The density, longitudinal speed of sound, bulk modulus and Poisson's ratio of elemental crystals

Listed below are 9 elemental crystals with their density, longitudinal speed of sound, bulk modulus and Poisson's ratio, each worked out in SIESTA with WC.

```
crystal        density (g/cm³)  longitudinal speed of sound (km/s)  bulk modulus (GPa)  Poisson's ratio
Se (P3_221)               5.37                                3.55               36.82            0.239
Sn (diamond)              5.56                                3.60               42.65            0.280
Sn (I4/mmm)               7.24                                3.15               53.22            0.380
Ge (diamond)              5.13                                5.03               68.86            0.231
Ag (P6_3/mmc)            10.62                                3.84              114.72            0.375
Pd (P6_3/mmc)            12.06                                4.72              209.72            0.402
Ta (bcc)                 16.97                                4.23              211.69            0.352
Fe (hcp)                  9.38                                8.03              335.70            0.250
C (diamond)               3.47                               17.95              436.45            0.079
```

If you sort the crystals by Poisson's ratio, the density generally climbs along with it, if not at every single step. Not all crystals follow this pattern. The Poisson's ratio is higher for Sn (I4/mmm) (0.380) than for Ta (0.352), whereas the density of Sn (I4/mmm) (7.24 g/cm³) is lower than that of Ta (16.97 g/cm³). Of all the crystals in the table, Ta has the highest density at 16.97 g/cm³, while C has the lowest density at 3.47 g/cm³.